Net spin moment per atom, degree of spin polarisation near the Fermi level and density of states near the Fermi level for a set of crystals of space group I4/mmm

For 10 crystals of space group I4/mmm, we calculated the net spin moment per atom, degree of spin polarisation near the Fermi level and density of states near the Fermi level with LDA in Quantum ESPRESSO 7.5, and the results are collected in the table below. Each structure had been relaxed with PBEsol before the present calculations. The mean atomic mass is not a calculated quantity but follows directly from the chemical formula.

| crystal | mean atomic mass (u) | net moment per atom (μB) | degree of spin polarisation (%) | DOS within 0.2 eV of the Fermi level (states/eV per atom) |
|---|---|---|---|---|
| AlCo2Pt | 85.0 | 0.7 | 57.45 | 1.09 |
| Fe4Ni | 56.4 | 2.1 | 44.19 | 1.28 |
| BaCo2As2 | 81.0 | 0.1 | 22.07 | 0.92 |
| Ni3Cu4 | 61.5 | 0.1 | 39.74 | 0.90 |
| FeCo2Ni | 58.1 | 1.6 | 62.59 | 0.99 |
| LaMn2Ge2 | 78.8 | 0.7 | 14.71 | 0.67 |
| Fe2NiPt | 91.4 | 1.6 | 32.74 | 0.65 |
| Sr2RhO4 | 48.9 | 0.1 | 13.03 | 0.58 |
| Co2NiCu | 60.0 | 1.0 | 72.74 | 1.17 |
| Ni3Ag4 | 86.8 | 0.1 | 40.19 | 0.91 |

With few exceptions, the density of states near the Fermi level is higher where the degree of spin polarisation near the Fermi level is higher. One departure from this trend involves Ni3Cu4 and BaCo2As2: although the degree of spin polarisation near the Fermi level of Ni3Cu4 is higher (39.74 % versus 22.07 %), its density of states near the Fermi level, 0.90 states/eV per atom, is lower than that of BaCo2As2, 0.92 states/eV per atom. Averaged over the 4 crystals that contain cobalt, the density of states near the Fermi level is 1.04 states/eV per atom. The remaining ones average 0.83 states/eV per atom.